# Table of band gap on the k-point mesh, formation energy, volume per atom and maximum atomic spin moment for crystals that contain potassium

Below are calculated values of the band gap on the k-point mesh, formation energy, volume per atom and maximum atomic spin moment for 13 crystals that contain potassium. The method is PBE+U, and the program is VASP 6.6.1. A gap below 0.1 eV counts as zero.

```
crystal     structure  gap on the k-point mesh (eV)  formation energy (eV/atom)  volume per atom (Å³)  max. spin moment of an atom (μB)
RbK2Mn2F7      I4/mmm                           4.0                       -3.02                  16.8                              4.66
KNa2Mn2F7      I4/mmm                           3.4                       -2.95                  15.2                              4.65
RbKVF5           C2/m                           2.6                       -3.20                  17.0                              1.89
CsKV2F8        P4/nmm                           2.4                       -3.23                  16.4                              1.89
KBaVO3           Cmce                           1.6                       -2.47                  18.9                              1.80
KNaMn2O3   P2_12_12_1                           1.3                       -1.77                  15.4                              4.51
RbKMnF5          C2/m                           0.9                       -2.97                  17.0                              3.84
RbK7Co2O6        C2/m                           0.7                       -1.37                  22.1                              2.56
KBa2V3O10      P4/mmm                           0.4                       -2.63                  14.0                              0.00
KNa2Mn2O4        Cmcm                           0.3                       -1.70                  15.9                              3.73
CsKCr4O9         C2/m                           0.2                       -2.00                  14.2                              2.87
KNa3EuSn6    P6_3/mmc                           0.0                       -0.29                  31.6                              6.73
KNiW2O8         P-3m1                           0.0                       -1.85                  17.8                              1.75
```

The formation energy is almost equal for KNa2Mn2F7 (-2.95 eV/atom) and RbKMnF5 (-2.97 eV/atom). The band gap on the k-point mesh, however, is 3.4 eV for KNa2Mn2F7 and 0.9 eV for RbKMnF5. Most crystals with a higher formation energy have a smaller band gap on the k-point mesh. The rule is not strict. KNaMn2O3 and KBa2V3O10 go against this tendency. The formation energy of KNaMn2O3 is higher, -1.77 eV/atom against -2.63 eV/atom. Yet its band gap on the k-point mesh is larger, 1.3 eV against 0.4 eV. RbK7Co2O6 is another exception. Its formation energy is higher than that of CsKCr4O9, at -1.37 eV/atom against -2.00 eV/atom. Yet its band gap on the k-point mesh is larger, at 0.7 eV against 0.2 eV. If only the 5 crystals that contain fluorine are counted, the mean band gap on the k-point mesh is 2.7 eV. The other crystals give a mean of 0.6 eV.